Using UPET at the PET-OMAD-S level, the maximum shift of a host atom and outward shift of the neighbours were worked out for 11 point defects in crystals that contain zirconium, as the table shows.

```
crystal      crystal structure                                             defect  max. shift of a host atom (Å)  mean outward shift of neighbours (Å)
ZrTiC2                    R-3m                Ti-on-Zr antisite, cell of 28 atoms                          0.066                                 −0.07
ZrHfAl4C5                  R3m  Hf-on-Al antisite (site 2 of 4), cell of 33 atoms                          0.139                                  0.08
Zr2TaCo2Si3             Cmc2_1                       Ta vacancy, cell of 47 atoms                          0.155                                 −0.03
Zr2Hf2C3N                 R-3m                       Zr vacancy, cell of 31 atoms                          0.084                                  0.07
ZrHfNbN3                  I4mm                Nb-on-Hf antisite, cell of 30 atoms                          0.054                                  0.02
Zr2HfTiN4               P4/mmm                       Zr vacancy, cell of 31 atoms                          0.091                                  0.03
Zr3CN                      R3c                        C vacancy, cell of 29 atoms                          0.097                                  0.06
ZrW2               cubic Laves                       Zr vacancy, cell of 23 atoms                          0.032                                  0.00
YZrCl2                       –  Cl vacancy (next to 3 Y), sheet, cell of 35 atoms                          0.060                                  0.05
ZrHf4NbN6                 P3m1  Nb-on-Hf antisite (site 3 of 4), cell of 36 atoms                          0.044                                  0.03
Zr2HfTiSi8                  Cm         Si vacancy (site 2 of 6), cell of 23 atoms                          0.243                                 −0.05
```

Knowing the outward shift of the neighbours of a crystal here said little about its maximum shift of a host atom. Among these crystals, the Si vacancy in Zr2HfTiSi8 had the largest maximum shift of a host atom, at 0.243 Å, and the Zr vacancy in ZrW2 the smallest, at 0.032 Å.